**Calculated volume per atom, density and lattice parameter c of crystals of space group P-31m that contain nitrogen**

Using the unnamed code with HSE06, the volume per atom, density and lattice parameter c were calculated for 6 crystals of space group P-31m that contain nitrogen, and the table below gives the values. Derived from the formula alone, the mean atomic mass is not a calculated result.

```json
[
  {"crystal": "Cr2N", "volume per atom (Å³)": 9.22, "density (g/cm³)": 7.081, "c (Å)": 4.30, "mean atomic mass (u)": 39.33},
  {"crystal": "V6CN2", "volume per atom (Å³)": 10.24, "density (g/cm³)": 6.226, "c (Å)": 4.45, "mean atomic mass (u)": 38.41},
  {"crystal": "Ta6CN2", "volume per atom (Å³)": 13.36, "density (g/cm³)": 15.550, "c (Å)": 4.91, "mean atomic mass (u)": 125.08},
  {"crystal": "Ta2N", "volume per atom (Å³)": 13.20, "density (g/cm³)": 15.767, "c (Å)": 4.92, "mean atomic mass (u)": 125.30},
  {"crystal": "Nb6CN2", "volume per atom (Å³)": 13.41, "density (g/cm³)": 8.217, "c (Å)": 4.95, "mean atomic mass (u)": 66.38},
  {"crystal": "Mn2FeC6N6", "volume per atom (Å³)": 13.64, "density (g/cm³)": 2.612, "c (Å)": 6.39, "mean atomic mass (u)": 21.46}
]
```

On the whole, a larger volume per atom goes with a larger lattice parameter c in this table. Against this trend, Ta6CN2 has a larger volume per atom than Ta2N (13.36 Å³ and 13.20 Å³), but a lattice parameter c that is smaller, 4.91 Å as opposed to 4.92 Å.

Mn2FeC6N6 has the largest volume per atom in the table, 13.64 Å³, and Cr2N the smallest volume per atom, 9.22 Å³. No single direction holds for the volume per atom along V6CN2 10.24 Å³, Nb6CN2 13.41 Å³, Ta6CN2 13.36 Å³, although only one element changes down its group.